**The density of states near the Fermi level and net spin moment per atom of films with (111) faces**

My calculations with PW91 in FLEUR gave the density of states near the Fermi level and net spin moment per atom of the 6 films with (111) faces shown in the table. All structures were taken from an earlier relaxation with PBE.

```
crystal         crystal structure                     film  DOS within 0.2 eV of the Fermi level (states/eV per atom)  net moment per atom (μB)
Co2Ir4P3(111)                   –  10 Å, Co at the surface                                                      0.850                     0.251
Co3Cu(111)             Cu3Au type                    6.1 Å                                                      0.923                     1.306
Fe3Ni3Pt2(111)                  –   9 Å, Ni at the surface                                                      0.999                     1.450
Co(111)                       fcc                   16.2 Å                                                      1.053                     1.658
Mn3Fe3Pt2(111)                  –   9 Å, Mn at the surface                                                      1.129                     2.510
Fe3Pt(111)                      –   9 Å, Fe at the surface                                                      1.220                     2.195
```

The density of states near the Fermi level ranges from 0.850 states/eV per atom for Co2Ir4P3(111) to 1.220 states/eV per atom for Fe3Pt(111). As far as I can see, the density of states near the Fermi level tends to be higher where the net spin moment per atom is larger, with some exceptions. I noticed at least one case that does not fit. With 2.510 μB, the net spin moment per atom of Mn3Fe3Pt2(111) is larger than the 2.195 μB of Fe3Pt(111), but the density of states near the Fermi level of Mn3Fe3Pt2(111) is lower, at 1.129 states/eV per atom against 1.220 states/eV per atom. For the 3 crystals that contain platinum, I got a mean density of states near the Fermi level of 1.116 states/eV per atom, compared with 0.942 states/eV per atom for all other crystals in the table.